Here you will find 13 crystals that contain oxygen, each with its minimum optical phonon frequency, maximum zone-centre phonon frequency without LO shift and density. None of these values are measured. They come from SevenNet-l3i5 calculations run in SevenNet 0.13.0.

| crystal | min. optical phonon at Γ (cm⁻¹) | max. phonon at Γ, no LO shift (cm⁻¹) | density (g/cm³) |
|---|---|---|---|
| Li5SbO5 (C2/m) | 157 | 674 | 3.5 |
| Ba2SrO3 (P-3m1) | 55 | 378 | 5.5 |
| GdInO3 (C2/m) | 56 | 608 | 7.1 |
| Nd2Ti2SeO5 (P4/mmm) | -107 | 646 | 6.2 |
| ZnSn2PbO4 (I4mm) | 31 | 456 | 6.4 |
| VGeO4 (Cmmm) | 162 | 737 | 5.2 |
| AlAuO2 (R-3m) | -86 | 594 | 9.5 |
| Zn2HgO3 (Cm) | 15 | 521 | 7.4 |
| Li2NbPO6 (R3) | 167 | 789 | 3.9 |
| LaAgO3 (R-3c) | -68 | 484 | 7.0 |
| BaTaPO2 (P4/mmm) | -245 | 374 | 7.4 |
| AlCuO2 (P6_3/mmc) | 71 | 782 | 5.0 |
| LiLaTi2O6 (P4/mmm) | -208 | 772 | 4.7 |

The maximum zone-centre phonon frequency without LO shift and the density mostly move in opposite directions: a higher maximum zone-centre phonon frequency without LO shift usually comes with a lower density. Compare GdInO3 with Ba2SrO3. Although GdInO3 has the higher maximum zone-centre phonon frequency without LO shift (608 cm⁻¹, against 378 cm⁻¹), its density of 7.1 g/cm³ is higher than the 5.5 g/cm³ of Ba2SrO3. The density ranges from 3.5 g/cm³ for Li5SbO5 to 9.5 g/cm³ for AlAuO2. Averaging the density over the 3 crystals that contain lithium gives 4.0 g/cm³. The same average over the other crystals gives 6.7 g/cm³. Imaginary phonon frequencies are written as negative numbers in this table. Their presence means that the structure, in this form, is not stable.